Table of gap between filled and empty levels and maximum atomic spin moment for point defects in crystals that contain zirconium

I calculated the gap between filled and empty levels and maximum atomic spin moment of 11 point defects in crystals that contain zirconium with r2SCAN, using VASP 6.6.1, and collected the results in the following table. For the geometry, structures that had previously been relaxed with PBE were used.

```
crystal     crystal structure                                           defect  gap between filled and empty levels (eV)  max. spin moment of an atom (μB)
ZrSiO4                 I4_1/a                                           25% In                                      0.00                               0.1
BaZrO3                   R-3m  14.3% Bi, −2% biaxial strain in the (111) plane                                      0.52                               0.2
Zr3Hf3N4O6                 Cm                                          12.5% C                                      0.59                               0.3
Ba2ZrHfO6              P4/mmm                        P-doped, cell of 30 atoms                                      0.62                               0.3
Zr2HfTiO8               P-42m                                          12.5% N                                      1.74                               0.6
Li2ZrTeO6                  R3                     Zr vacancy, cell of 39 atoms                                      0.00                               0.6
Zr2SiGeO8                Cmm2       Zr vacancy (site 2 of 2), cell of 23 atoms                                      0.00                               0.6
Zr3GeO8                 I-42m                       Ta-doped, cell of 24 atoms                                      0.22                               0.6
Zr2HfSiO8                Cmm2       Zr vacancy (site 2 of 2), cell of 23 atoms                                      0.00                               0.7
ZrHf3O8                  Pmm2                       Ta-doped, cell of 24 atoms                                      0.24                               0.7
ZrMnO3                    R3c                       In-doped, cell of 40 atoms                                      0.46                               4.5
```

I looked for a link between gap between filled and empty levels and maximum atomic spin moment but found none that was clear in these data.